**Substitution energy and distance to the site's neighbours across a set of antimony-doped crystals**

For 12 antimony-doped crystals, we calculated the substitution energy and distance to the site's neighbours with PET-OMat-S, running UPET. Here is what came out.

| crystal | crystal structure | defect | substitution energy (eV) | mean distance to neighbours (Å) |
|---|---|---|---|---|
| Si7Ge | I-42m | Sb-doped, cell of 32 atoms | 0.9 | 2.59 |
| Y5Si3 | P6_3/mcm | Sb-doped, cell of 32 atoms | -0.6 | 3.27 |
| PtGeSe2S2 | – | Sb-doped, sheet, cell of 36 atoms | 0.9 | 2.66 |
| Ni2Ge | P6_3/mmc | Sb-doped, cell of 36 atoms | 0.8 | 2.60 |
| Nb | bcc | Sb-doped, cell of 54 atoms | -0.8 | 2.94 |
| HfSiO4 | I4_1/amd | Sb-doped, cell of 36 atoms | 8.3 | 2.26 |
| NaLiSn4As4 | P2/m | Sb-doped, cell of 30 atoms | 0.1 | 2.71 |
| FeGe2 | I4/mcm | Sb-doped, cell of 24 atoms | 0.5 | 2.98 |
| GeSn3O8 | Cmmm | Sb-doped, cell of 24 atoms | 1.2 | 2.05 |
| GeSn2C | P-4m2 | Sb-doped, cell of 32 atoms | 0.5 | 2.79 |
| SiGe2Sn3 | P3m1 | Sb-doped, cell of 24 atoms | 0.0 | 2.84 |
| Si2Ge | Cm | Sb-doped, cell of 24 atoms | 0.9 | 2.60 |

As a rough rule here, the higher the substitution energy, the smaller the distance to the site's neighbours. A case that breaks the pattern is Sb-doped FeGe2 next to Sb-doped SiGe2Sn3. Its substitution energy is higher, 0.5 eV compared with 0.0 eV, and still its distance to the site's neighbours is larger, 2.98 Å compared with 2.84 Å. At the top end of the substitution energy column is Sb-doped HfSiO4 (8.3 eV), and at the bottom end is Sb-doped Nb (-0.8 eV). All defects here are neutral. Their energies refer to atoms exchanged with the pure elements.